# A computational survey of volume per atom and formation energy in crystals that contain sulfur

The volume per atom and formation energy of 13 crystals that contain sulfur were determined by PET-OMat-S+D3(BJ) calculations in UPET and are presented below.

| crystal | structure | volume per atom (Å³) | formation energy (eV/atom) |
|---|---|---|---|
| SnSeS | P6_3mc | 24.21 | -0.4479 |
| Ga4SeS3 | P-6m2 | 22.25 | -0.6733 |
| Al5AuS8 | F-43m | 18.12 | -1.0418 |
| HgSCl | P2_1/m | 25.21 | -0.4044 |
| Mg5TeSe2S2 | R3m | 25.62 | -1.2227 |
| PtSnSe2S2 | P2/m | 21.40 | -0.4659 |
| Bi2Se2S | P2/m | 27.46 | -0.4077 |
| Cd2SeS | Pmc2_1 | 26.92 | -0.6151 |
| Mg3CdSeS3 | Amm2 | 23.78 | -1.2326 |
| Pd3P2S8 | P-3m1 | 21.65 | -0.3627 |
| Ga8Se5S3 | Pm | 23.49 | -0.6128 |
| ZnCd3Te2SeS | Pm | 29.06 | -0.4337 |
| Cu2ZnSnS4 | I-4 | 19.52 | -0.5275 |

The formation energy and the volume per atom do not appear to be correlated in any systematic way for these crystals. Separating the 9 crystals that contain selenium from the rest gives mean volume per atom values of 24.91 Å³ and 21.12 Å³, respectively. The largest volume per atom in the table, 29.06 Å³, belongs to ZnCd3Te2SeS, and the smallest, 18.12 Å³, to Al5AuS8.